**Point defects in crystals that contain tin: outward shift of the neighbours and density of states near the Fermi level**

The table below lists the outward shift of the neighbours and density of states near the Fermi level of 8 point defects in crystals that contain tin, all calculated with PBEsol in Quantum ESPRESSO.

```
crystal   crystal structure                                       defect  mean outward shift of neighbours (Å)  DOS within 0.4 eV of the Fermi level (states/eV per atom)
Si3Ge4Sn                R3m   Ge vacancy (site 1 of 4), cell of 31 atoms                                  -0.6                                                        0.2
Zr3Sn                 Pm-3n                 Zr vacancy, cell of 31 atoms                                   0.0                                                        1.2
SiGeSn2                P3m1  Ge vacancy (next to 4 Sn), cell of 31 atoms                                  -0.5                                                        0.3
SnAs              rock salt          As-on-Sn antisite, cell of 32 atoms                                  -0.1                                                        0.4
Ni2AuSn             Heusler                 Au vacancy, cell of 31 atoms                                   0.0                                                        0.6
Ge5Sn                  P3m1   Ge vacancy (site 4 of 5), cell of 23 atoms                                  -0.4                                                        0.2
TaSnS2             P6_3/mmc                 Sn vacancy, cell of 31 atoms                                   0.0                                                        0.4
AuPd3Sn2              P-3m1  Pd vacancy (14-fold site), cell of 35 atoms                                   0.0                                                        0.4
```

For the 3 entries that contain germanium, the mean density of states near the Fermi level comes to 0.2 states/eV per atom. The other entries average 0.6 states/eV per atom. Crystals with a higher density of states near the Fermi level tend to have a larger outward shift of the neighbours as well. Not every pair follows this pattern. Although the Ge vacancy in SiGeSn2 has a higher density of states near the Fermi level than the Ge vacancy in Ge5Sn, 0.3 states/eV per atom versus 0.2 states/eV per atom, its outward shift of the neighbours of -0.5 Å is smaller than that of the Ge vacancy in Ge5Sn, which is -0.4 Å.